This entry collects net spin moments per atom for 14 crystals that contain potassium. The values come from PBE calculations carried out in CP2K 2026.2. Structural relaxation was carried out separately, with PBEsol, before these values were calculated. Unlike the other columns, the mean atomic mass is fixed by the formula and was not calculated.

```
crystal,structure,mean atomic mass (u),net moment per atom (μB)
KFeTe2,C2/c,87.54,0.000
KFe2Sb2,I4/mmm,78.86,0.837
KVTl2F6,Fm-3m,61.28,0.200
K2ReCl6,Fm-3m,53.01,0.333
KLaTaFeO6,F-43m,51.08,0.493
KTiSeO,Pmm2,45.48,0.249
KVAg2F6,Fm-3m,41.98,0.165
KFeS2,C2/c,39.77,0.000
K2NiO2,I4/mmm,33.78,0.400
KCoF3,cubic perovskite,31.01,0.600
KNiF3,cubic perovskite,30.96,0.400
KCrO2,C2/m,30.77,0.000
KCr3O8,C2/m,26.92,0.250
KNa2CrF6,Fm-3m,25.11,0.300
```

The net spin moment per atom shows no obvious dependence on the mean atomic mass across the table.